**Surface energy, work function and maximum atomic spin moment for a set of films with (110) faces that contain platinum**

The table lists 13 films with (110) faces that contain platinum with their surface energy, work function and maximum atomic spin moment. All values were calculated with PBEsol in Quantum ESPRESSO.

```
crystal         crystal structure    film  surface energy (J/m²)  work function (eV)  max. spin moment of an atom (μB)
MnPtAs(110)          half-Heusler   8.4 Å                    1.3                 4.6                              3.79
Co2CuPt(110)                 Pmmm   4.2 Å                    2.0                 5.3                              1.93
FeNiPt2(110)                 Pmmm   8.6 Å                    2.0                 5.3                              3.15
Fe2PdPt(110)                 Pmmm   6.5 Å                    2.0                 5.0                              3.07
FeNi2Pt(110)                 Pmmm   6.3 Å                    2.1                 5.2                              3.01
CoNiPt2(110)                 Pmmm   4.3 Å                    2.1                 5.4                              2.10
Fe2NiPt(110)                 Pmmm   6.3 Å                    2.2                 5.1                              2.88
CoNiPdPt(110)                P4mm   7.5 Å                    2.4                 5.1                              2.09
NiPt(110)                  P4/mmm  13.3 Å                    2.5                 5.4                              0.83
Ni2Pt(110)                 I4/mmm   5.6 Å                    2.5                 5.3                              0.86
CoNi2Pt3(110)              P4/mmm   3.8 Å                    2.5                 5.5                              2.10
Fe3CoNiPt(110)               P4mm   5.6 Å                    2.5                 5.0                              3.02
FePt(110)                  P4/mmm  11.4 Å                    2.6                 5.0                              3.13
```

The maximum atomic spin moment ranges from 0.83 μB for NiPt(110) to 3.79 μB for MnPtAs(110). As a rule, the work function is smaller where the maximum atomic spin moment is larger. The rule does not always hold.

Fe2NiPt(110) and FeNiPt2(110) are a counterexample. With 3.15 μB against 2.88 μB, FeNiPt2(110) has the larger maximum atomic spin moment. But its work function is larger: 5.3 eV, against 5.1 eV for Fe2NiPt(110). Group the crystals that contain iron. There are 6 of them, with a mean maximum atomic spin moment of 3.04 μB. The others average 1.96 μB.